The table lists the elastic constant C44, density, elastic constant C33 and transverse speed of sound of 9 crystals of space group R3, calculated with PBE in VASP.

| crystal | C44 (GPa) | density (g/cm³) | C33 (GPa) | transverse speed of sound (km/s) |
|---|---|---|---|---|
| GaIn3S6 | 16.1 | 4.62 | 110 | 2.204 |
| AlIn3O6 | 65.6 | 6.48 | 229 | 3.339 |
| Mg2ZrGeO6 | 72.9 | 4.70 | 232 | 3.982 |
| Ti2GaCuO6 | 40.3 | 5.15 | 246 | 3.355 |
| ScAl5N6 | 104.3 | 3.26 | 252 | 5.447 |
| Mg2HfGeO6 | 77.9 | 6.06 | 254 | 3.616 |
| Mg2TiGeO6 | 74.8 | 4.27 | 268 | 4.463 |
| Mg2TiSiO6 | 81.8 | 3.76 | 284 | 5.066 |
| Zr3Si3N8 | 65.7 | 4.63 | 360 | 3.489 |

- The highest elastic constant C44 is found for ScAl5N6, the lowest elastic constant C44 for GaIn3S6.
- The data show a general trend of elastic constant C44 rising with transverse speed of sound.
- Mg2ZrGeO6 deviates from this trend: its transverse speed of sound (3.982 km/s) exceeds that of Mg2HfGeO6 (3.616 km/s), yet its elastic constant C44 (72.9 GPa) is lower than that of Mg2HfGeO6 (77.9 GPa).
- Moving down the group, the elastic constant C44 varies non-monotonically (Mg2TiGeO6 74.8 GPa, Mg2ZrGeO6 72.9 GPa, Mg2HfGeO6 77.9 GPa).

With PBE, volumes come out slightly large and densities correspondingly slightly small. Such calculations give no indication of whether every crystal here can be made. Some are hypothetical.